The table summarizes the Debye temperature, volume per atom, Poisson's ratio and Young's modulus computed for 10 crystals that contain arsenic, using the PET-OMat-S method as implemented in UPET.

| crystal | structure | elastic Debye temperature (K) | volume per atom (Å³) | Poisson's ratio | Young's modulus (GPa) |
|---|---|---|---|---|---|
| Sr3As2 | Immm | 167 | 40.8 | 0.32 | 26.34 |
| Ga2In2Bi3As | Pmm2 | 168 | 34.2 | 0.29 | 45.09 |
| AlIn2AsP2 | I-4m2 | 312 | 25.3 | 0.27 | 83.95 |
| MgSiAs2 | P3m1 | 251 | 24.7 | 0.35 | 43.88 |
| Mg2Si2AsP3 | C2 | 413 | 21.9 | 0.30 | 81.24 |
| Ga3AlAs4 | Pm-3m | 268 | 19.3 | 0.33 | 70.74 |
| GaAl3As4 | Pm-3m | 341 | 18.9 | 0.30 | 95.97 |
| Ni3PtAs8 | R-3 | 336 | 16.8 | 0.30 | 139.40 |
| Al5Ga2InAs2N6 | Imm2 | 496 | 14.1 | 0.28 | 153.09 |
| Ga6AsN5 | P31m | 529 | 13.3 | 0.24 | 209.95 |

Crystals with a higher Poisson's ratio tend to show a lower Young's modulus. One counterexample is found in Mg2Si2AsP3, whose Poisson's ratio is higher than that of Ga2In2Bi3As (0.30 against 0.29) while its Young's modulus is higher (81.24 GPa against 45.09 GPa). The highest Poisson's ratio is found for MgSiAs2 (0.35), the lowest for Ga6AsN5 (0.24).